The elastic constant C33 and shear modulus of crystals of four elements

Calculated elastic constant C33 and shear modulus are given for 11 crystals of four elements. The calculations were done with Stillinger-Weber in LAMMPS.

```
crystal             C33 (GPa)  shear modulus (GPa)
Zn5CdSe3S3 (P3m1)       135.2                 34.6
ZnCd3SeS3 (R3m)         124.1                 38.4
Zn3Hg2Se2S3 (R3m)       115.3                 25.5
ZnCd7Te4S4 (R3m)         98.9                 25.2
Zn2Cd2Te3Se (P3m1)       92.0                 22.6
ZnCd2HgSe4 (P3m1)        91.3                 26.7
Zn2Cd3TeS4 (I-4m2)       91.2                 27.9
Hg4TeSeS2 (P3m1)         88.1                 18.0
Hg8Te4Se3S (P3m1)        75.0                 16.2
Zn2CdHgTe4 (P3m1)        71.5                 18.7
ZnCd4Te4Se (I-4m2)       68.7                 21.5
```

Of all entries, the elastic constant C33 of Zn5CdSe3S3 is highest (135.2 GPa). That of ZnCd4Te4Se is lowest (68.7 GPa). The shear modulus and the elastic constant C33 tend to rise together. A higher shear modulus is mostly found with a higher elastic constant C33.

Against this tendency, the elastic constant C33 of Zn2Cd3TeS4 (91.2 GPa) is lower than that of ZnCd7Te4S4 (98.9 GPa), although Zn2Cd3TeS4 has a higher shear modulus (27.9 GPa against 25.2 GPa). The crystals that contain tellurium number 7. A mean elastic constant C33 of 83.6 GPa is found for them, against 116.5 GPa for the rest.